Listed here are 19 crystals of three elements together with their mean nearest-neighbour distance and formation energy. The calculations used rev-vdW-DF2 as implemented in Quantum ESPRESSO 7.5.

| crystal | structure | mean nearest-neighbour distance (Å) | formation energy (eV/atom) |
|---|---|---|---|
| AuAsF4 | Cmmm | 2.12 | -1.299 |
| Sc4GeC2 | R3m | 2.30 | -0.292 |
| Al2SeS | P-6m2 | 2.40 | -0.865 |
| ReMoS4 | R3m | 2.41 | -0.711 |
| ZrW2S6 | P-3m1 | 2.47 | -0.945 |
| Pt2Se3S | Cm | 2.48 | -0.394 |
| ReWSe4 | P-6m2 | 2.54 | -0.310 |
| Al2TeSe | P-6m2 | 2.56 | -0.544 |
| NaAl2As2 | R-3m | 2.58 | -0.305 |
| HfWSe4 | Cm | 2.58 | -0.773 |
| SiSbTe3 | R-3 | 2.62 | -0.097 |
| PtSbSe3 | C2/m | 2.64 | -0.198 |
| Al2Ge2Se5 | P-3m1 | 2.65 | -0.558 |
| WSnSe4 | P-6m2 | 2.65 | -0.225 |
| GeSb2S4 | I-4m2 | 2.71 | -0.258 |
| GaInTe2 | Cm | 2.72 | -0.256 |
| PdWTe4 | P-3m1 | 2.74 | 0.032 |
| Sb2TeSe2 | C2/m | 2.88 | -0.223 |
| Tl2SnTe3 | C2/m | 3.00 | -0.200 |

Crystals with a larger mean nearest-neighbour distance mostly have a higher formation energy as well. Compare HfWSe4 with Sc4GeC2. HfWSe4 has the larger mean nearest-neighbour distance, 2.58 Å against 2.30 Å, and still its formation energy of -0.773 eV/atom is lower than the -0.292 eV/atom of Sc4GeC2. PdWTe4 and AuAsF4 mark the two ends of the range in formation energy, with 0.032 eV/atom and -1.299 eV/atom.